Here you will find 10 crystals that contain tantalum, each with its volume per atom, density and formation energy as calculated in VASP at the PBE+D3(BJ) level.

| crystal | structure | volume per atom (Å³) | density (g/cm³) | formation energy (eV/atom) |
|---|---|---|---|---|
| Ta2ZnS4 | P-3m1 | 16.856 | 7.818 | -0.98 |
| TaFeS4 | P-6m2 | 17.261 | 5.853 | -0.77 |
| TaW2MoS8 | P-6m2 | 17.695 | 7.046 | -1.01 |
| TaMoS4 | Cm | 17.779 | 6.306 | -1.08 |
| TaW3Se4S4 | P3m1 | 18.938 | 8.597 | -0.79 |
| TaW2SnS8 | Pmm2 | 18.999 | 6.729 | -0.70 |
| Ta2SeS4 | C2/m | 20.012 | 6.746 | -0.85 |
| TaSnSe4 | C2/m | 23.449 | 7.265 | -0.56 |
| TaSn2Se6 | P-3m1 | 24.098 | 6.831 | -0.46 |
| TaSbAs2I2 | P-6m2 | 28.032 | 6.974 | -0.08 |

A larger volume per atom tends to come with a higher formation energy in this table. TaMoS4 does not fit this tendency. Its volume per atom is larger than that of Ta2ZnS4 (17.779 Å³ against 16.856 Å³), yet its formation energy is lower (-1.08 eV/atom against -0.98 eV/atom).